# Results for crystals of three elements: mean nearest-neighbour distance, effective hole mass and minimum direct gap

Calculations with WC, carried out in SIESTA, gave the mean nearest-neighbour distance, effective hole mass and minimum direct gap of 7 crystals of three elements shown in the table. The values of mean atomic mass were taken from the formulas and were not part of the computed results.

\begin{tabular}{lrrrrr}
\hline
crystal & structure & mean nearest-neighbour distance (Å) & hole mass (mₑ) & minimum direct gap (eV) & mean atomic mass (u) \\
\hline
KNa2Cl3 & Immm & 2.840 & 1.5 & 4.985 & 31.90 \\
Al5AsP4 & I-4m2 & 2.390 & 0.3 & 1.501 & 33.37 \\
Sr2ZrO4 & I4/mmm & 2.164 & 1.4 & 3.234 & 47.21 \\
Ta3VO10 & Pm & 1.872 & 2.3 & 1.656 & 53.84 \\
ScIn5N6 & P31m & 2.139 & 0.4 & 0.709 & 58.59 \\
BaClF & P4/nmm & 2.814 & 1.5 & 5.753 & 63.93 \\
BaBrF & P4/nmm & 2.867 & 1.0 & 5.130 & 78.74 \\
\hline
\end{tabular}

The minimum direct gap tended to be larger where the mean nearest-neighbour distance was larger, with some exceptions. The trend was broken by KNa2Cl3 and BaClF: although the mean nearest-neighbour distance was larger for KNa2Cl3 (2.840 Å) than for BaClF (2.814 Å), the minimum direct gap of KNa2Cl3 was smaller, at 4.985 eV against 5.753 eV.

A similar mean nearest-neighbour distance did not imply a similar minimum direct gap: Sr2ZrO4 (2.164 Å) and ScIn5N6 (2.139 Å) had values of minimum direct gap of 3.234 eV and 0.709 eV, respectively. The minimum direct gap ranged from 0.709 eV for ScIn5N6 to 5.753 eV for BaClF.